The table lists 16 point defects in crystals that contain lanthanum with their gap between filled and empty levels and maximum atomic spin moment, calculated with HSE06@PBE in GPAW. Prior to these calculations, all structures had been relaxed with PBEsol.

```
crystal     crystal structure                                                                        defect  gap between filled and empty levels (eV)  max. spin moment of an atom (μB)
LaBN2                     P-1                                     B vacancy (site 1 of 3), cell of 23 atoms                                      0.57                              0.12
LaCO                     C2/m                                                     B-doped, cell of 24 atoms                                      1.63                              0.13
LaYO3                    P3m1                                                                        25% Zr                                      0.81                              0.18
LaN3O6                    R3m                                                                       16.7% C                                      2.77                              0.21
LaTa3O9                  C2/m                                                     N-doped, cell of 26 atoms                                      1.53                              0.24
LaYAl2O6                  R32                                                    Pb-doped, cell of 40 atoms                                      1.10                              0.24
La5LuO9                    Cm                                                                       5.56% N                                      1.86                              0.25
LaYTa2O8                   C2                                    Ta vacancy (site 2 of 2), cell of 23 atoms                                      1.87                              0.27
LaOF                   P4/nmm                                             La interstitial, cell of 25 atoms                                      0.98                              0.27
LaB2ClO4                  P-1                                                     N-doped, cell of 32 atoms                                      2.41                              0.29
LaYNb2O8                   C2                             La-on-Nb antisite (site 2 of 2), cell of 24 atoms                                      1.87                              0.29
SrLaGaO4                 Imm2  Ga-on-Sr antisite, −1.5% biaxial strain in the (100) plane, cell of 35 atoms                                      1.57                              0.30
LaLuTa2O8                  C2                                             Ta interstitial, cell of 25 atoms                                      0.95                              0.33
LaAlO3                   Cmcm                                    Al vacancy (site 2 of 2), cell of 29 atoms                                      1.36                              0.41
KLaC4                      C2                                     C vacancy (5-fold site), cell of 23 atoms                                      1.45                              0.45
La3Al3N2O6                 Cm                            La vacancy (next to 1 N and 3 O), cell of 27 atoms                                      1.47                              0.49
```

The maximum atomic spin moment does not follow the gap between filled and empty levels in any clear way here. The maximum atomic spin moment of the La vacancy in La3Al3N2O6, 0.49 μB, is the largest maximum atomic spin moment in the table. At the other end stands the B vacancy in LaBN2 with 0.12 μB. Averaged over the 3 crystals that contain aluminium, the maximum atomic spin moment is 0.38 μB. Over the remaining crystals it is 0.26 μB.